Below are the band gap and volume per atom for 11 crystals that contain gallium. All values were calculated with LDA using CP2K.

```
crystal,structure,band gap (eV),volume per atom (Å³)
Ga2SnO4,Ama2,2.9,14.4
AlGa2InO6,R3,2.7,9.9
ZnAlGaO4,R3m,2.0,10.1
ScAl2GaP4,Pm,1.5,21.1
AlGa2Cu3S6,C2/m,0.6,18.3
GaIn2,Fmmm,0.0,22.3
AlGa4In3Sb8,Pm,0.0,30.0
AlGaInBiSb4,I-4,0.0,32.7
GaB7PN7,Imm2,0.0,10.2
Ga5InSb3P3,Cm,0.0,24.4
AlGa2AsP4,P-4m2,0.0,20.8
```

A larger volume per atom mostly goes with a smaller band gap in this table. The tendency does not hold for ScAl2GaP4 and GaB7PN7: ScAl2GaP4 has the larger volume per atom, 21.1 Å³ against 10.2 Å³, but a larger band gap, 1.5 eV against 0.0 eV. Take ScAl2GaP4 (volume per atom 21.1 Å³, band gap 1.5 eV) and AlGa2AsP4 (volume per atom 20.8 Å³, band gap 0.0 eV): nearly the same volume per atom, but clearly different band gap.